Below are calculated values for 11 crystals of space group Ima2. The table gives the mean nearest-neighbour distance, density and formation energy, computed with PET-OMAD-S in UPET.

```
crystal   mean nearest-neighbour distance (Å)  density (g/cm³)  formation energy (eV/atom)
GaAlP2                                  2.360              3.2                       −0.48
TiSiC2                                  1.931              3.6                       −0.06
GaAlN2                                  1.906              4.7                       −1.04
Ga2AsP                                  2.380              4.8                       −0.35
Zn2SeS                                  2.352              4.8                       −0.74
In2AsP                                  2.571              5.2                       −0.20
ZnBeTeSe                                2.357              5.3                       −0.51
GaInSbAs                                2.577              5.6                       −0.14
GaInSb2                                 2.697              5.6                       −0.08
GaAgTe2                                 2.646              5.9                       −0.16
NbAg3Se4                                2.492              6.2                       −0.19
```

In general, a larger mean nearest-neighbour distance goes with a higher density. Compare GaInSb2 with NbAg3Se4. The mean nearest-neighbour distance is 2.697 Å for GaInSb2 and 2.492 Å for NbAg3Se4. The density is 5.6 g/cm³ for GaInSb2 and 6.2 g/cm³ for NbAg3Se4, so it is lower for the crystal with the larger mean nearest-neighbour distance. Likewise, GaAlP2 and GaAlN2 run against the tendency. For GaAlP2, the mean nearest-neighbour distance is 2.360 Å and the density is 3.2 g/cm³. For GaAlN2, the values are 1.906 Å and 4.7 g/cm³. So GaAlP2 has the larger mean nearest-neighbour distance but the lower density. The highest density belongs to NbAg3Se4, at 6.2 g/cm³. The lowest belongs to GaAlP2, at 3.2 g/cm³. Compare GaAlP2 (mean nearest-neighbour distance 2.360 Å, density 3.2 g/cm³) with Zn2SeS (mean nearest-neighbour distance 2.352 Å, density 4.8 g/cm³). The mean nearest-neighbour distances nearly match, the densities do not.